# Table of formation energy and maximum zone-centre phonon frequency without LO shift for crystals of space group P-3m1

We calculated the formation energy and maximum zone-centre phonon frequency without LO shift of 11 crystals of space group P-3m1 with PBEsol. The calculations were run in VASP, and the results are collected in the table below. The mean atomic mass is given from the formula of each crystal. No calculation of the structure enters it.

| crystal | formation energy (eV/atom) | mean atomic mass (u) | max. phonon at Γ, no LO shift (cm⁻¹) |
|---|---|---|---|
| Ca2ZnO3 | -2.47 | 32.26 | 516.1 |
| ScGa2InO6 | -2.31 | 39.52 | 664.8 |
| Li2AlGaO4 | -2.23 | 21.82 | 960.9 |
| Sr2CaSe3 | -2.05 | 75.37 | 229.3 |
| VMoN2 | -0.99 | 43.73 | 644.1 |
| FeCo2Si6 | -0.52 | 38.02 | 386.4 |
| Ti2NbAl3 | -0.28 | 44.93 | 344.9 |
| ZnCoTe2 | -0.08 | 94.88 | 202.7 |
| CdAg2Au | -0.04 | 131.28 | 166.3 |
| Cd3P2 | 0.04 | 79.84 | 236.2 |
| InBi2N3 | 0.51 | 95.80 | 426.2 |

As a rule, crystals with a higher mean atomic mass have a lower maximum zone-centre phonon frequency without LO shift, though the tendency is not strict. InBi2N3 and Sr2CaSe3 show an exception. The mean atomic mass is higher for InBi2N3 (95.80 u, against 75.37 u for Sr2CaSe3), yet the maximum zone-centre phonon frequency without LO shift of InBi2N3 is higher: 426.2 cm⁻¹ against 229.3 cm⁻¹. The 3 crystals that contain oxygen have a mean maximum zone-centre phonon frequency without LO shift of 713.9 cm⁻¹. For the others the mean is 329.5 cm⁻¹.